**Volume per atom, Young's modulus and bulk modulus across crystals that contain niobium**

For 9 crystals that contain niobium we have calculated the volume per atom, Young's modulus and bulk modulus with MACE-MPA-0, and the runs were done in MACE 0.3.16. The results are tabulated below. Whether every crystal here can actually be made is not something these calculations tell us. Some are known only on paper.

```
crystal        structure  volume per atom (Å³)  Young's modulus (GPa)  bulk modulus (GPa)
TaNbCo4            F-43m                 12.76                  209.1                 240
Ba4NbRuPb2O12     I4/mmm                 15.55                  144.4                 102
TiNbSi4           I4/mmm                 16.49                  185.4                 145
Ti3NbSi2Ge2         Pmmm                 15.81                  131.6                 135
Lu2TaNbO8           Immm                 13.03                  213.0                 178
Nb2WMo              Pmm2                 16.91                  219.4                 259
NbO2              I4_1/a                 12.21                  184.9                 210
TiNbSi4             C2/m                 14.63                  230.9                 161
Ta5Nb3N8            Amm2                 10.82                  448.3                 350
```

The highest Young's modulus in the table belongs to Ta5Nb3N8 (448.3 GPa), and the lowest to Ti3NbSi2Ge2 (131.6 GPa). There is a general tendency in the table for a higher bulk modulus to go with a higher Young's modulus, although it does not hold for every pair. Compare TaNbCo4 and TiNbSi4 (C2/m). Although TaNbCo4 has the higher bulk modulus (240 GPa, with 161 GPa for TiNbSi4 (C2/m)), its Young's modulus is lower, at 209.1 GPa against 230.9 GPa.